Values of density of states near the Fermi level and work function for films that contain platinum

Here 6 films that contain platinum are listed with density of states near the Fermi level and work function. These values were calculated in GPAW with revPBE. Before these calculations, all structures were relaxed with PBE.

```
crystal         crystal structure                    film  DOS within 0.2 eV of the Fermi level (states/eV per atom)  work function (eV)
HgPtPb4(100)                 I422                  15.1 Å                                                       0.54               3.606
ZnPt(110)                  P4/mmm                  18.3 Å                                                       0.27               4.541
CoPtSeO(11-20)                R3m                   7.9 Å                                                       0.59               4.686
PdPtSi2(010)               Pmc2_1                  12.2 Å                                                       0.44               4.701
TiCo2Pt(110)                    –  8 Å, Pt at the surface                                                       1.10               4.737
VPt2(010)                    Immm                   3.8 Å                                                       1.96               5.366
```

Of the crystals in the table, VPt2(010) has the highest density of states near the Fermi level, at 1.96 states/eV per atom. The lowest density of states near the Fermi level belongs to ZnPt(110), at 0.27 states/eV per atom. The density of states near the Fermi level and the work function tend to rise together in this table. One exception is HgPtPb4(100). Its density of states near the Fermi level of 0.54 states/eV per atom exceeds the 0.27 states/eV per atom of ZnPt(110). Its work function, 3.606 eV, is nevertheless smaller than the 4.541 eV of ZnPt(110).